The table below contains 7 films with (100) faces. For each of them it gives the work function and density of states near the Fermi level, which were calculated with rev-vdW-DF2 using VASP. The crystal structures had been relaxed with PBEsol before these calculations were made.

```
crystal,crystal structure,film,work function (eV),DOS within 0.2 eV of the Fermi level (states/eV per atom)
LaMnSi(100),P4/nmm,10.0 Å,3.110,0.8
HfSi(100),Pnma,3.4 Å,3.486,0.9
TiNb(100),Cmmm,9.7 Å,3.745,1.5
In3Tl2Sn5Bi5(100),–,"9 Å, Tl at the surface",4.125,0.5
TiGe2(100),Fddd,3.7 Å,4.228,0.7
HfSi2(100),Cmcm,9.1 Å,4.762,0.5
VMnO4(100),Cmmm,12.6 Å,6.518,0.5
```

Crystals with a larger work function mostly have a lower density of states near the Fermi level, though not in every case. Compare TiNb(100) with LaMnSi(100). Although TiNb(100) has the larger work function (3.745 eV, against 3.110 eV for LaMnSi(100)), its density of states near the Fermi level of 1.5 states/eV per atom is higher than the 0.8 states/eV per atom of LaMnSi(100). The largest work function in the table belongs to VMnO4(100), at 6.518 eV. The smallest belongs to LaMnSi(100), at 3.110 eV.